Volume per atom, density and effective hole mass across crystals of space group Immm

Here are 7 crystals of space group Immm with their volume per atom, density and effective hole mass. These values come from HSE06 calculations run in the unnamed code. The mean atomic mass isn't a calculated result. It follows directly from the chemical formula.

```
crystal   volume per atom (Å³)  density (g/cm³)  hole mass (mₑ)  mean atomic mass (u)
Mg2VO3                   9.502             4.30            3.50                 24.59
HfTi3O8                 10.860             5.74            2.25                 37.51
Sc2TaN3O                12.538             6.22            0.60                 46.98
Lu2TaN3O                13.175            10.60            0.28                 84.13
Y2TaN3O                 13.471             7.34            0.30                 59.54
La2TaN3O                14.723             8.33            0.38                 73.83
Mg3Te2Se                24.176             4.66            0.47                 67.85
```

If you sort by effective hole mass, Mg2VO3 comes out on top with 3.50 mₑ and Lu2TaN3O at the bottom with 0.28 mₑ. Looking down the columns, crystals with a larger effective hole mass usually show a lower mean atomic mass. La2TaN3O and Y2TaN3O go against the trend. The effective hole mass is larger for La2TaN3O (0.38 mₑ versus 0.30 mₑ), but the mean atomic mass of La2TaN3O (73.83 u) is higher than that of Y2TaN3O (59.54 u). Splitting the table helps here: 4 crystals contain tantalum, with a mean effective hole mass of 0.39 mₑ, while the others average 2.07 mₑ. The series Sc2TaN3O 0.60 mₑ, Y2TaN3O 0.30 mₑ, La2TaN3O 0.38 mₑ swaps a single element for the next one down its group, but the effective hole mass neither rises nor falls all the way.